## The maximum atomic spin moments of crystals of space group R-3 as calculated

For 6 crystals of space group R-3, the following table gives the maximum atomic spin moments. These values come from calculations with LDA, carried out in CP2K 2026.2. It should be kept in mind that the geometries come from a prior relaxation with r2SCAN. The mean atomic mass requires no calculation of the crystal at all, since it follows from the formula.

```
crystal,mean atomic mass (u),max. spin moment of an atom (μB)
CrGeO3,34.5,2.5
MnGeO3,35.1,4.7
NaY2FeO6,35.3,2.5
CuGeO3,36.8,0.6
MnSnO3,44.3,4.7
LaFe2BiO6,55.6,4.0
```

MnGeO3 and NaY2FeO6 have nearly the same mean atomic mass, 35.1 u and 35.3 u, yet their maximum atomic spin moment differs clearly, at 4.7 μB and 2.5 μB respectively. Knowing the mean atomic mass of a crystal in this table tells us little about its maximum atomic spin moment, since the two are not related in any evident way.